**Crystals that contain cadmium: Debye temperature, elastic constant C12 and lattice thermal conductivity at 300 K**

The table below lists the Debye temperature, elastic constant C12 and lattice thermal conductivity at 300 K of 6 crystals that contain cadmium. All values were calculated with PET-OMat-S in UPET.

<table>
<tr><th>crystal</th><th>structure</th><th>elastic Debye temperature (K)</th><th>C12 (GPa)</th><th>lattice thermal conductivity at 300 K (W/(m K))</th></tr>
<tr><td>Mg2ZnCdSe4</td><td>P3m1</td><td>227</td><td>37.10</td><td>5.35</td></tr>
<tr><td>Cd2TeSe</td><td>P-4m2</td><td>169</td><td>21.93</td><td>4.61</td></tr>
<tr><td>Cd5Te4Se</td><td>R3m</td><td>161</td><td>26.88</td><td>3.99</td></tr>
<tr><td>MgCd3Te2Se2</td><td>P3m1</td><td>175</td><td>31.64</td><td>4.05</td></tr>
<tr><td>CdSe</td><td>zinc blende</td><td>185</td><td>38.42</td><td>10.37</td></tr>
<tr><td>CdAl2O4</td><td>spinel</td><td>571</td><td>150.25</td><td>8.86</td></tr>
</table>

In most pairs of crystals, the one with the higher Debye temperature also has the higher elastic constant C12. The tendency does not hold for Mg2ZnCdSe4 compared with CdSe. With 227 K its Debye temperature is higher than the 185 K of CdSe, while its elastic constant C12 of 37.10 GPa is lower than 38.42 GPa.